### Crystals of four elements: minimum direct gap, formation energy, mean nearest-neighbour distance and effective hole mass

This update covers 13 crystals of four elements, with the minimum direct gap, formation energy, mean nearest-neighbour distance and effective hole mass of each calculated with vdW-DF-cx in SIESTA.

```
crystal,structure,minimum direct gap (eV),formation energy (eV/atom),mean nearest-neighbour distance (Å),hole mass (mₑ)
Sc2AlInN4,P4/mmm,0.830,-1.48,2.12,0.28
Y2ScAlN4,Cmmm,0.366,-1.83,2.24,0.32
ZrTi3N4Cl4,Cmm2,0.801,-1.98,2.16,0.37
MgBe3Te2S2,R3m,2.063,-0.73,2.30,0.38
LaYAl2S6,R32,1.304,-1.84,2.47,0.44
Sr2TaBiO6,R-3,2.416,-2.88,2.13,0.50
ZrHfPb2O6,I4mm,2.558,-2.80,2.15,0.56
ScAlIn2N4,R3m,1.514,-0.91,2.22,0.70
TiBN2Cl,I-4m2,1.360,-1.17,1.76,0.77
Ca2GaCuTe4,I-42m,0.869,-0.67,2.73,1.11
KAl2TlF8,Cmmm,5.973,-3.40,2.00,1.47
Li2HfWO6,R3,3.112,-2.78,1.96,2.27
TiZnCl2O2,Pmm2,2.088,-2.16,2.10,2.27
```

Where the minimum direct gap is larger, the effective hole mass is usually larger too. The trend does not hold for MgBe3Te2S2 compared with Ca2GaCuTe4. With 2.063 eV against 0.869 eV, MgBe3Te2S2 has the larger minimum direct gap, but its effective hole mass of 0.38 mₑ is smaller than that of Ca2GaCuTe4, which is 1.11 mₑ. For the 4 crystals that contain oxygen, the effective hole mass comes to 1.40 mₑ on average, against 0.65 mₑ for the remaining ones. With a minimum direct gap of 2.063 eV for MgBe3Te2S2 and 2.088 eV for TiZnCl2O2, the two are close, yet the effective hole mass is 0.38 mₑ for MgBe3Te2S2 and 2.27 mₑ for TiZnCl2O2.